Calculations with EAM in LAMMPS 22 Jul 2025 supplied the lattice parameter a, elastic constant C11, Young's modulus and maximum zone-centre phonon frequency without LO shift shown for the 14 crystals of space group Im-3m in this table.

```
crystal	a (Å)	C11 (GPa)	Young's modulus (GPa)	max. phonon at Γ, no LO shift (cm⁻¹)
TaW7	6.357	473	371	232
CoW7	6.290	437	357	244
FeMo7	6.241	395	299	300
AgMo7	6.342	365	278	276
Fe5W3	5.924	351	277	300
Ta5W3	6.485	322	243	194
Fe5Mo3	5.944	290	233	300
Fe7W	5.783	280	243	324
Ta7W	6.563	276	199	176
Fe7Pt	5.692	273	231	328
Fe4Co3Pt	5.673	264	208	322
Ti5W3	6.459	261	208	321
Fe4Co3Pd	5.740	220	177	322
Fe4Co3Ni	5.673	200	165	319
```

No crystal here exceeds Fe7Pt in maximum zone-centre phonon frequency without LO shift, and none falls below Ta7W, whose value of 176 cm⁻¹ compares with 328 cm⁻¹ for Fe7Pt. As a rule, though with exceptions, a crystal whose lattice parameter a is larger has a lower maximum zone-centre phonon frequency without LO shift.

Not every pair follows it, however. For Fe7W the lattice parameter a is 5.783 Å and for Fe4Co3Ni it is 5.673 Å, so Fe7W has the larger lattice parameter a, but its maximum zone-centre phonon frequency without LO shift of 324 cm⁻¹ is higher than the 319 cm⁻¹ found for Fe4Co3Ni. The crystals Ta5W3 and Ti5W3 have nearly the same lattice parameter a, 6.485 Å and 6.459 Å, but their maximum zone-centre phonon frequency without LO shift differs clearly, at 194 cm⁻¹ and 321 cm⁻¹. Taking only the 3 crystals that contain tantalum, the maximum zone-centre phonon frequency without LO shift averages 201 cm⁻¹, whereas the others average 305 cm⁻¹.